Computed maximum zone-centre phonon frequency without LO shift, mean nearest-neighbour distance, density of states near the Fermi level and minimum optical phonon frequency of crystals of space group P6/mmm

Here are 9 crystals of space group P6/mmm. For each one we give the maximum zone-centre phonon frequency without LO shift, mean nearest-neighbour distance, density of states near the Fermi level and minimum optical phonon frequency, calculated with HSE06 in the unnamed code.

| crystal | max. phonon at Γ, no LO shift (cm⁻¹) | mean nearest-neighbour distance (Å) | DOS within 0.2 eV of the Fermi level (states/eV per atom) | min. optical phonon at Γ (cm⁻¹) |
|---|---|---|---|---|
| SrGa2Ag3 | 179.21 | 2.848 | 0.37 | 58 |
| SrGa2Au3 | 180.04 | 2.800 | 0.38 | 39 |
| FeSb | 229.05 | 2.749 | 0.41 | 41 |
| InFe | 264.62 | 2.731 | 0.32 | 29 |
| FeSn | 263.05 | 2.725 | 0.31 | 67 |
| NbAu2 | 170.48 | 2.701 | 0.22 | 56 |
| SrGa2Pt3 | 238.90 | 2.685 | 0.23 | 48 |
| Nb4Al3 | 497.18 | 2.617 | 0.62 | 112 |
| Ti4Al3 | 502.19 | 2.567 | 0.39 | 155 |

Of all crystals here, SrGa2Ag3 has the largest mean nearest-neighbour distance: 2.848 Å. Ti4Al3 has the smallest mean nearest-neighbour distance: 2.567 Å. Crystals with a larger mean nearest-neighbour distance tend to have a lower maximum zone-centre phonon frequency without LO shift. The tendency does not always hold. For FeSb the mean nearest-neighbour distance is 2.749 Å, for NbAu2 it is 2.701 Å. The maximum zone-centre phonon frequency without LO shift of FeSb is 229.05 cm⁻¹, which is higher than the 170.48 cm⁻¹ of NbAu2.